Nitrogen vacancies: calculated defect formation energy and maximum gap near the Fermi level

Listed below are 10 nitrogen vacancies with their defect formation energy and maximum gap near the Fermi level, all calculated with PBEsol in Quantum ESPRESSO 7.5.

| crystal | crystal structure | defect | defect formation energy (eV) | max. gap near the Fermi level (eV) |
|---|---|---|---|---|
| Al7GaN8 | Cm | N vacancy (site 5 of 8), cell of 31 atoms | 5.907 | 2.693 |
| GaAl3N4 | C222 | N vacancy (next to 2 Al and 2 Ga), −2.4% biaxial strain in the (110) plane, cell of 31 atoms | 4.339 | 1.809 |
| Al3InN4 | P3m1 | N vacancy (site 3 of 4), cell of 31 atoms | 5.357 | 1.415 |
| YInN2 | R-3m | N vacancy, cell of 27 atoms | 3.010 | 1.097 |
| Si2GeN4 | Cc | N vacancy (site 1 of 4), cell of 27 atoms | 4.244 | 1.095 |
| YScAl2In2N6 | P3m1 | N vacancy (site 2 of 6), cell of 35 atoms | 2.660 | 0.917 |
| Si2Ge3SnN8 | Pm | N vacancy (site 1 of 8), cell of 27 atoms | 3.991 | 0.660 |
| Y2ScAlN4 | P2/m | N vacancy (next to 1 Al, 2 Sc and 3 Y), cell of 31 atoms | 3.385 | 0.569 |
| Si2GeSn3N8 | Imm2 | N vacancy (next to 1 Ge, 1 Si and 2 Sn), cell of 27 atoms | 1.784 | 0.443 |
| Sc3InN4 | Cmmm | N vacancy (next to 1 In and 5 Sc), cell of 31 atoms | 3.205 | 0.373 |

Values of defect formation energy range from 1.784 eV for the N vacancy in Si2GeSn3N8 up to 5.907 eV for the N vacancy in Al7GaN8. Across the table, defect formation energy mostly increases along with maximum gap near the Fermi level, so a larger maximum gap near the Fermi level tends to mean a higher defect formation energy. For the N vacancy in YInN2 (maximum gap near the Fermi level 1.097 eV, defect formation energy 3.010 eV) and the N vacancy in Si2Ge3SnN8 (maximum gap near the Fermi level 0.660 eV, defect formation energy 3.991 eV), the tendency fails: the larger maximum gap near the Fermi level belongs to the N vacancy in YInN2, yet its defect formation energy is lower. The 3 crystals that contain yttrium have a mean defect formation energy of 3.018 eV, the others one of 4.118 eV. Energies refer to neutral defects and to atoms exchanged with the pure elements.